This memo covers 14 crystals that contain silicon. For each one the table gives Debye temperature, formation energy and volume per atom, as calculated with PBEsol in the unnamed plane-wave code.

| crystal | structure | elastic Debye temperature (K) | formation energy (eV/atom) | volume per atom (Å³) |
|---|---|---|---|---|
| ZrSi5N8 | R-3m | 1007 | -0.980 | 9.2 |
| Si4PbC5 | I-4m2 | 741 | 0.179 | 11.6 |
| NbRu3Si2 | P4/mmm | 461 | -0.585 | 13.3 |
| NbW2Si6 | Fmmm | 616 | -0.494 | 13.7 |
| Nb2CoSi2 | Immm | 600 | -0.770 | 13.9 |
| NiSiGe | P4/mmm | 360 | -0.341 | 14.1 |
| HfTi2MoSi4 | Pm | 514 | -0.701 | 14.8 |
| LuRu3Si2 | P6/mmm | 405 | -0.634 | 15.5 |
| TiNbSi | P-62m | 526 | -0.730 | 15.5 |
| Hf6Ta2Si2GeC | C2 | 385 | -0.521 | 16.7 |
| Si6SnC | Pm | 537 | 0.164 | 18.8 |
| MgCdSi2P4 | I-4 | 410 | -0.317 | 20.8 |
| CdSiAs2 | I-42d | 292 | -0.101 | 23.7 |
| SiPb | NiAs type | 176 | 0.528 | 24.3 |

In most cases a larger volume per atom goes along with a lower Debye temperature. The trend breaks for Si6SnC and NiSiGe. With 18.8 Å³ against 14.1 Å³, the volume per atom of Si6SnC is larger, while its Debye temperature of 537 K is higher than the 360 K of NiSiGe. Of all the crystals listed, ZrSi5N8 has the highest Debye temperature (1007 K) and SiPb the lowest (176 K).